Volume per atom, density of states near the Fermi level and density of crystals of space group I4/mmm

The volume per atom, density of states near the Fermi level and density given here for 7 crystals of space group I4/mmm come from r2SCAN calculations in VASP.

```
crystal   volume per atom (Å³)  DOS within 0.2 eV of the Fermi level (states/eV per atom)  density (g/cm³)
SrFe2P2                 16.348                                                       0.47              5.3
ThPt2Si2                17.967                                                       0.45             12.5
ZrNb2N3                 11.260                                                       0.35              7.8
LaFe2Si2                16.242                                                       0.57              6.3
LiAu3                   16.432                                                       0.22             15.1
Zn3Bi                   19.738                                                       0.29              8.5
LaAl4                   21.144                                                       0.48              3.9
```

The volume per atom is largest for LaAl4 and smallest for ZrNb2N3, at 21.144 Å³ and 11.260 Å³. No clear link between volume per atom and density of states near the Fermi level appears here. SrFe2P2 and LiAu3 are close in volume per atom, at 16.348 Å³ and 16.432 Å³, yet far apart in density of states near the Fermi level, at 0.47 states/eV per atom and 0.22 states/eV per atom.